Here we look at 10 crystals that contain silicon. Their volume per atom and density were calculated with PBE in VASP 6.6.1 and are given in the table.

```
crystal         structure  volume per atom (Å³)  density (g/cm³)
Si2Te3               P2/m                 26.34              5.5
GaSi          zinc blende                 22.68              3.6
NiMoSi3  cubic perovskite                 16.38              4.8
ZrSi3          Cu3Au type                 15.85              4.6
Mo5Si2             P4/mmm                 15.84              8.0
Zr2SiC             P4/mmm                 15.13              6.1
VSi                  R-3m                 14.60              4.5
Nb2SiO2            P4/mbm                 11.70              7.0
CrSiB3   cubic perovskite                 11.55              3.2
SiN             CsCl type                  8.92              3.9
```

The density spans from 3.2 g/cm³ for CrSiB3 to 8.0 g/cm³ for Mo5Si2. We see no clear link between the density and the volume per atom among these crystals. Dividing the mean atomic mass, in u, by the volume per atom, in Å³, and multiplying by 1.6605 gives the density in g/cm³.